# Comparing lattice parameter c, shear modulus and elastic constant C33 across crystals with the wurtzite structure

We used UPET with PET-MAD-S 1.6 to calculate the lattice parameter c, shear modulus and elastic constant C33 of 18 crystals with the wurtzite structure. The table shows what came out.

| crystal | c (Å) | shear modulus (GPa) | C33 (GPa) |
|---|---|---|---|
| SiC | 5.05 | 172 | 504 |
| ZnO | 5.21 | 41 | 219 |
| BP | 5.30 | 158 | 444 |
| CuO | 5.30 | 14 | 259 |
| ZnS | 6.24 | 33 | 143 |
| GaP | 6.34 | 50 | 179 |
| AlP | 6.36 | 48 | 176 |
| MgS | 6.47 | 20 | 85 |
| SiGe | 6.48 | 49 | 180 |
| BeTe | 6.58 | 36 | 123 |
| InP | 6.85 | 30 | 129 |
| CdSe | 7.07 | 16 | 76 |
| InAs | 7.09 | 27 | 112 |
| GaSb | 7.14 | 31 | 112 |
| MgTe | 7.47 | 13 | 59 |
| CdTe | 7.59 | 13 | 65 |
| InSb | 7.61 | 20 | 86 |
| WP | 8.09 | 16 | 385 |

Along BP 158 GPa, AlP 48 GPa, GaP 50 GPa, InP 30 GPa, where one element moves down its group of the periodic table, the shear modulus changes direction rather than rising or falling throughout. Most of the time, the crystals whose shear modulus is higher are the ones whose lattice parameter c is smaller. This does not hold for GaSb and CuO, though: the shear modulus of GaSb is higher (31 GPa compared with 14 GPa), yet its lattice parameter c is larger than that of CuO (7.14 Å compared with 5.30 Å).